Calculations with r2SCAN in the unnamed code supply the mean nearest-neighbour distance and static permittivity of the 12 crystals that contain fluorine gathered in the following table.

```
crystal    structure  mean nearest-neighbour distance (Å)  static relative permittivity
AgBF4           Cmcm                                 1.58                          5.16
PaNa3F8       I4/mmm                                 2.25                          6.13
KCaCO3F        P-6m2                                 1.77                          7.43
ZnF2          rutile                                 2.02                          7.52
ZnF2        P4_2/mnm                                 2.02                          7.52
Cs2LiGaF6      P-3m1                                 2.16                          7.59
K2TiF6         P-3m1                                 2.08                          7.78
ThK2F6         P-62m                                 2.41                          8.04
ThCs2F6        P-62m                                 2.49                          8.35
Ca3PbF8        Pm-3m                                 2.39                         10.15
HgF2        fluorite                                 2.40                         10.66
CaF2           P-62m                                 2.34                         11.99
```

In general, a higher static permittivity goes together with a larger mean nearest-neighbour distance, though not in every case. For CaF2, the static permittivity of 11.99 exceeds the 8.04 of ThK2F6, yet its mean nearest-neighbour distance is smaller, 2.34 Å against 2.41 Å, contrary to the trend. ZnF2 (rutile) and PaNa3F8 likewise run against the tendency, since ZnF2 (rutile) combines a higher static permittivity (7.52 versus 6.13 for PaNa3F8) with a mean nearest-neighbour distance of 2.02 Å, which is smaller than the 2.25 Å found for PaNa3F8.